## Computed minimum direct gap and elastic constant C11 for a set of crystals of space group P4mm

Calculations with PBE in VASP gave the minimum direct gap and elastic constant C11 of the 9 crystals of space group P4mm shown below.

```json
[
  {"crystal": "Sr2TiPbO6", "minimum direct gap (eV)": 1.2, "C11 (GPa)": 206.4},
  {"crystal": "K2Mg2BiSb", "minimum direct gap (eV)": 0.8, "C11 (GPa)": 49.7},
  {"crystal": "CsNaHI", "minimum direct gap (eV)": 3.4, "C11 (GPa)": 20.2},
  {"crystal": "BaCd2AsP", "minimum direct gap (eV)": 0.5, "C11 (GPa)": 78.7},
  {"crystal": "BaCa2AsP", "minimum direct gap (eV)": 1.8, "C11 (GPa)": 53.7},
  {"crystal": "Rb2Na2PBr", "minimum direct gap (eV)": 0.2, "C11 (GPa)": 32.2},
  {"crystal": "YSc2InN4", "minimum direct gap (eV)": 0.4, "C11 (GPa)": 345.3},
  {"crystal": "CsTlBrCl", "minimum direct gap (eV)": 3.0, "C11 (GPa)": 20.8},
  {"crystal": "CsRbICl", "minimum direct gap (eV)": 4.1, "C11 (GPa)": 17.6}
]
```

CsRbICl shows the largest minimum direct gap of the set, 4.1 eV, and Rb2Na2PBr the smallest, 0.2 eV. A higher elastic constant C11 generally goes with a smaller minimum direct gap. Sr2TiPbO6 and Rb2Na2PBr depart from this. Sr2TiPbO6 has the higher elastic constant C11 (206.4 GPa against 32.2 GPa), yet its minimum direct gap is larger (1.2 eV against 0.2 eV). For the 3 entries that contain caesium, the mean minimum direct gap comes to 3.5 eV. For the rest it is 0.8 eV.

Calculations of this kind do not show whether all of these crystals can be made. Some exist only on paper.